Crystals of four elements: computed minimum direct gap, density and volume per atom

For 14 crystals of four elements, the minimum direct gap, density and volume per atom were calculated with r2SCAN using GPAW 26.7.0. The values are given below. No calculation is needed for the mean atomic mass, which is fixed by the formula of each crystal.

| crystal | structure | mean atomic mass (u) | minimum direct gap (eV) | density (g/cm³) | volume per atom (Å³) |
|---|---|---|---|---|---|
| ScAlGa2O6 | R3 | 30.74 | 4.464 | 5.1 | 9.961 |
| Sr3HfTi2O9 | P4/mmm | 45.41 | 2.553 | 5.9 | 12.714 |
| Ca2ZrSnO6 | Fm-3m | 38.61 | 4.618 | 4.8 | 13.331 |
| ZrSn2Pb3O9 | Cmmm | 72.95 | 3.112 | 8.8 | 13.775 |
| Ba2ScNbO6 | Fm-3m | 50.85 | 3.209 | 6.0 | 14.000 |
| SrHf2PbO6 | P4/mmm | 74.78 | 3.711 | 8.8 | 14.065 |
| BaHf2SnO6 | Pmm2 | 70.90 | 3.632 | 8.1 | 14.494 |
| RbKCa2F6 | Fm-3m | 31.87 | 7.237 | 3.0 | 17.529 |
| NbCu3Te2S2 | Cmm2 | 75.36 | 1.626 | 5.3 | 23.462 |
| InCu2BTe4 | I-4 | 95.39 | 1.122 | 6.1 | 25.756 |
| Al2GaSb2P | P3m1 | 66.36 | 0.572 | 4.2 | 26.033 |
| GaInCdSe4 | P222 | 87.55 | 1.329 | 5.3 | 27.627 |
| ZnHgTeSe | R3m | 118.14 | 0.207 | 6.8 | 28.845 |
| KScTeS | Pmm2 | 60.93 | 1.875 | 2.7 | 36.818 |

Where a crystal has a larger minimum direct gap than another, its volume per atom is in most cases smaller. An exception is found for RbKCa2F6 and Sr3HfTi2O9: RbKCa2F6 has the larger minimum direct gap of the two (7.237 eV against 2.553 eV), yet its volume per atom is larger (17.529 Å³ against 12.714 Å³). Averaged over the 7 crystals that contain oxygen, the volume per atom comes to 13.191 Å³, while the other crystals give a mean of 26.581 Å³. The largest volume per atom in the table is found for KScTeS (36.818 Å³), and the smallest volume per atom for ScAlGa2O6 (9.961 Å³).